For 9 crystals that contain molybdenum, the Fermi velocity and density of states near the Fermi level were calculated with r2SCAN+rVV10, using VASP, and the results are collected in the table. Before these calculations, the crystal structures had been relaxed with PBEsol. Unlike the other columns, the mean atomic mass needs no calculation. It is fixed by the chemical formula.

```
crystal   structure  mean Fermi velocity (×10⁵ m/s)  DOS within 0.2 eV of the Fermi level (states/eV per atom)  mean atomic mass (u)
AgMo         P4/mmm                             6.1                                                       0.67                   102
NbMo3        P4/mmm                             7.7                                                       0.47                    95
MoAs         I4_1md                             3.7                                                       0.64                    85
MoAs      NiAs type                             5.7                                                       0.46                    85
WMoSi2        P-3m1                             3.4                                                       0.44                    84
AlNiCuMo       P4mm                             4.8                                                       0.49                    61
NbMoN2         R-3m                             5.7                                                       0.63                    54
MoC       NiAs type                             3.7                                                       0.36                    54
TiMoN2          R3m                             2.5                                                       0.52                    43
```

The Fermi velocity and the mean atomic mass move mostly in the same direction: a higher Fermi velocity usually goes with a higher mean atomic mass. The Fermi velocity of NbMoN2 is higher than that of MoAs (I4_1md), 5.7 ×10⁵ m/s compared with 3.7 ×10⁵ m/s, and still its mean atomic mass is lower: 54 u for NbMoN2, 85 u for MoAs (I4_1md). The highest Fermi velocity in this set belongs to NbMo3 (7.7 ×10⁵ m/s) and the lowest to TiMoN2 (2.5 ×10⁵ m/s).